### Table of Young's modulus and longitudinal speed of sound for crystals of space group F-43m

For 11 crystals of space group F-43m, the table gives the Young's modulus and longitudinal speed of sound as calculated with PBEsol in VASP 6.6.1.

| crystal | Young's modulus (GPa) | longitudinal speed of sound (km/s) |
|---|---|---|
| BaTaAlPbO6 | 257 | 6.0 |
| NaTlGeF6 | 40 | 3.4 |
| TiAlRuW | 175 | 5.4 |
| Y4MgZnS8 | 69 | 5.4 |
| BaSrNiMoO6 | 196 | 6.3 |
| MgGa4CdO8 | 172 | 6.7 |
| MgAl4PbO8 | 126 | 6.7 |
| LuZnInNi | 108 | 3.9 |
| KGaIn2 | 7 | 2.5 |
| MgIn4CdO8 | 137 | 5.7 |
| MgAl4CdO8 | 214 | 8.2 |

The longitudinal speed of sound ranges from 2.5 km/s for KGaIn2 to 8.2 km/s for MgAl4CdO8. On the whole, the crystals with the higher Young's modulus also have the higher longitudinal speed of sound. Compare TiAlRuW and MgAl4PbO8. The Young's modulus of TiAlRuW is higher, 175 GPa against 126 GPa, but its longitudinal speed of sound is lower: 5.4 km/s against 6.7 km/s. Another exception appears when we compare BaTaAlPbO6 with MgGa4CdO8. Although BaTaAlPbO6 shows the higher Young's modulus (257 GPa against 172 GPa for MgGa4CdO8), its longitudinal speed of sound is lower, with 6.0 km/s against 6.7 km/s. The mean longitudinal speed of sound comes to 6.6 km/s for the 6 crystals that contain oxygen, against 4.1 km/s for the rest. We follow one element down its group in MgAl4CdO8 8.2 km/s, MgGa4CdO8 6.7 km/s, MgIn4CdO8 5.7 km/s. The longitudinal speed of sound falls at every step.